## Results for crystals that contain sodium: volume per atom and band gap

Using CP2K, LDA calculations were carried out for 10 crystals that contain sodium. The table holds their calculated volume per atom and band gap.

| crystal | volume per atom (Å³) | band gap (eV) |
|---|---|---|
| NaBiS2 (I4_1/amd) | 22.41 | 0.5 |
| KNa2CuO2 (I4mm) | 15.81 | 1.7 |
| Na3Sb (Pmm2) | 26.79 | 0.0 |
| NaAg2SbTe4 (I-42m) | 33.62 | 0.0 |
| NaNiO2 (C2/m) | 9.28 | 0.0 |
| Na4CuO3 (Cc) | 13.45 | 0.4 |
| NaTiSe2 (R-3m) | 19.56 | 0.0 |
| Na4SeS (P4/mmm) | 23.22 | 2.1 |
| NaInSe2 (I4/mcm) | 23.82 | 1.1 |
| Na2CaSnO4 (C2/m) | 12.24 | 2.1 |

Sorting by the volume per atom did not bring the band gap into any clear order here.

Compared with measurement, LDA volumes are usually a little smaller and LDA densities a little higher.